The bulk modulus, Poisson's ratio and elastic constant C13 given here for 11 crystals of two elements are results of PET-OMat-S calculations run in UPET 0.3.1.

<table>
<tr><th>crystal</th><th>bulk modulus (GPa)</th><th>Poisson's ratio</th><th>C13 (GPa)</th></tr>
<tr><td>HgTe (P3_221)</td><td>11.8</td><td>0.22</td><td>9</td></tr>
<tr><td>HgSe (P3_221)</td><td>12.1</td><td>0.22</td><td>8</td></tr>
<tr><td>SnO2 (R32)</td><td>24.6</td><td>0.34</td><td>25</td></tr>
<tr><td>LiMg7 (P-6m2)</td><td>31.2</td><td>0.24</td><td>16</td></tr>
<tr><td>Si2Sn (I4_1/amd)</td><td>62.9</td><td>0.24</td><td>44</td></tr>
<tr><td>LuPd2 (I4/mmm)</td><td>109.7</td><td>0.40</td><td>94</td></tr>
<tr><td>AlAu5 (P-62m)</td><td>127.4</td><td>0.48</td><td>119</td></tr>
<tr><td>Ta2Nb3 (R-3m)</td><td>174.2</td><td>0.44</td><td>166</td></tr>
<tr><td>Nb5C6 (P6_3/mcm)</td><td>235.2</td><td>0.28</td><td>169</td></tr>
<tr><td>Mo3N2 (R3m)</td><td>296.7</td><td>0.39</td><td>252</td></tr>
<tr><td>Ir9Mo (P-6m2)</td><td>320.8</td><td>0.32</td><td>201</td></tr>
</table>

Most crystals with a higher bulk modulus also show a higher elastic constant C13. HgSe and HgTe are one exception to this tendency: HgSe has the higher bulk modulus (12.1 GPa against 11.8 GPa), yet its elastic constant C13 is lower (8 GPa against 9 GPa). The elastic constant C13 ranges from 8 GPa for HgSe to 252 GPa for Mo3N2.